## Crystals that contain indium: elastic constant C13, Debye temperature and elastic constant C11

For 16 crystals that contain indium we calculated the elastic constant C13, Debye temperature and elastic constant C11 with SevenNet-0, using SevenNet 0.13.0. The results are collected in the table below.

| crystal | structure | C13 (GPa) | elastic Debye temperature (K) | C11 (GPa) |
|---|---|---|---|---|
| GaIn3H12 | R-3m | 8.78 | 301 | 40.77 |
| In2SbAs | P-4m2 | 33.44 | 163 | 57.44 |
| Ga5InSb6 | R3 | 27.17 | 176 | 58.98 |
| In5Sb2P3 | I-4m2 | 34.37 | 183 | 63.20 |
| InAg2Au | P3m1 | 73.48 | 113 | 71.99 |
| In5As2P3 | I-4m2 | 38.38 | 246 | 90.00 |
| In7Ni4Sb | R3m | 64.94 | 195 | 102.19 |
| InAu2Pd | I-4m2 | 120.89 | 124 | 143.21 |
| InCuO2 | P6_3/mmc | 100.48 | 298 | 162.71 |
| In3AsO6 | R3 | 62.28 | 275 | 169.85 |
| YInCd2O5 | P6_3/mmc | 85.63 | 312 | 170.00 |
| ScIn3O6 | R3 | 109.64 | 429 | 253.62 |
| ScInO3 | R32 | 110.99 | 474 | 256.91 |
| ScInO3 | R-3c | 85.64 | 456 | 271.05 |
| AlIn3O6 | R3 | 103.73 | 459 | 278.07 |
| ScInN2 | P4/mmm | 136.73 | 547 | 314.29 |

ScInN2 shows the highest elastic constant C13 (136.73 GPa) and GaIn3H12 the lowest (8.78 GPa). Broadly speaking, the elastic constant C11 follows the elastic constant C13: where one is higher, the other is usually higher. This tendency is not without exceptions. InAu2Pd has a higher elastic constant C13 than ScInO3 (R-3c) (120.89 GPa against 85.64 GPa), yet its elastic constant C11 is lower (143.21 GPa against 271.05 GPa).